Computed defect formation energy and outward shift of the neighbours of selected selenium vacancies

The table below gives the defect formation energy and outward shift of the neighbours of 15 selenium vacancies. All values were calculated with MACE-MPA-0 in MACE.

| crystal | crystal structure | defect | defect formation energy (eV) | mean outward shift of neighbours (Å) |
|---|---|---|---|---|
| BiSb3Te3Se3 | – | Se vacancy (next to 1 Bi and 5 Sb), sheet, cell of 19 atoms | 1.3 | -0.137 |
| CdSn4Se5 | I4/m | Se vacancy (next to 1 Cd and 5 Sn), cell of 29 atoms | 1.6 | -0.318 |
| Bi2SeO2 | I4/mmm | Se vacancy, cell of 24 atoms | 1.6 | -0.001 |
| La2Se2S | P-6m2 | Se vacancy, cell of 34 atoms | 1.8 | 0.161 |
| InCuSe2 | P-4m2 | Se vacancy, cell of 31 atoms | 2.0 | 0.005 |
| PbSe | rock salt | Se vacancy, cell of 31 atoms | 2.0 | 0.062 |
| Pb4Se3S | P4/mmm | Se vacancy (site 1 of 2), cell of 31 atoms | 2.1 | -0.019 |
| ZrSeS | – | Se vacancy (site 2 of 3), sheet, cell of 23 atoms | 2.2 | 0.350 |
| WTeSe | – | Se vacancy, sheet, cell of 35 atoms | 2.5 | -0.155 |
| Ga5CuSe8 | P-42m | Se vacancy (next to 3 Ga), cell of 27 atoms | 2.5 | -0.507 |
| ZrTiTe2Se2 | – | Se vacancy (next to 1 Ti and 2 Zr), sheet, cell of 35 atoms | 2.6 | 0.325 |
| Mo3Te2Se3S | – | Se vacancy (site 2 of 3), sheet, cell of 26 atoms | 2.7 | 0.041 |
| Cd6TeSe5 | Cm | Se vacancy (site 5 of 5), cell of 23 atoms | 2.7 | -0.255 |
| Al2GaInSe4 | – | Se vacancy (next to 2 Al and 1 Ga), sheet, cell of 31 atoms | 3.1 | -0.158 |
| Zn2SeS | P-4m2 | Se vacancy, −1% biaxial strain in the (001) plane, cell of 31 atoms | 3.4 | -0.121 |

Of the crystals in the table, the Se vacancy in Zn2SeS has the highest defect formation energy (3.4 eV) and the Se vacancy in BiSb3Te3Se3 the lowest (1.3 eV). For this set of crystals, the outward shift of the neighbours and the defect formation energy appear to vary independently of each other. The defects are neutral, and their energies are for atoms exchanged with the pure elements.